For 10 crystals that contain indium, the density, formation energy and mean nearest-neighbour distance listed in the table are results of calculations carried out with VASP at the PBEsol level.

| crystal | density (g/cm³) | formation energy (eV/atom) | mean nearest-neighbour distance (Å) |
|---|---|---|---|
| GaIn5As3N3 (P3m1) | 7.501 | 0.217 | 2.491 |
| InTlP2 (R3m) | 6.029 | 0.009 | 2.560 |
| Al2In3Sb5 (R3m) | 5.154 | -0.074 | 2.736 |
| GaIn5SbP5 (P3m1) | 4.917 | -0.150 | 2.526 |
| Al4In2Sb3As3 (Cm) | 4.659 | -0.198 | 2.553 |
| Ga5InAs3P3 (Pm) | 4.868 | -0.316 | 2.391 |
| InCdAgSe3 (Cc) | 5.723 | -0.423 | 2.587 |
| In2CuAuO4 (C2/m) | 8.129 | -1.110 | 1.992 |
| Sc2Al2GaInN6 (Cm) | 4.528 | -1.129 | 1.960 |
| Mg2Zn4Ga3InO12 (Pm) | 5.381 | -1.814 | 1.956 |

The density spans the range from 4.528 g/cm³ for Sc2Al2GaInN6 to 8.129 g/cm³ for In2CuAuO4. The densities do not follow the formation energies in any recognisable way across these crystals. With almost matching formation energies of -1.110 eV/atom and -1.129 eV/atom, In2CuAuO4 and Sc2Al2GaInN6 nonetheless differ distinctly in density (8.129 g/cm³ versus 4.528 g/cm³).